For 6 crystals of space group P1 that contain carbon, the table gives the lattice parameter b and bulk modulus as calculated with PBEsol in the unnamed code.

| crystal | b (Å) | bulk modulus (GPa) |
|---|---|---|
| Si6Ge3Sn2C | 6.70 | 81.8 |
| Si3GeSnC | 6.49 | 97.4 |
| Si4SnC | 6.41 | 100.6 |
| Si6GeSn2C3 | 6.25 | 84.8 |
| B3P2C6N | 4.78 | 293.3 |
| B3PC6N2 | 4.59 | 335.0 |

- Where the lattice parameter b is larger, the bulk modulus is mostly lower.
- One exception is Si3GeSnC, whose lattice parameter b (6.49 Å) is larger than that of Si6GeSn2C3 (6.25 Å) while its bulk modulus (97.4 GPa) is higher than that of Si6GeSn2C3 (84.8 GPa).
- In the table, the highest bulk modulus belongs to B3PC6N2 (335.0 GPa) and the lowest bulk modulus to Si6Ge3Sn2C (81.8 GPa).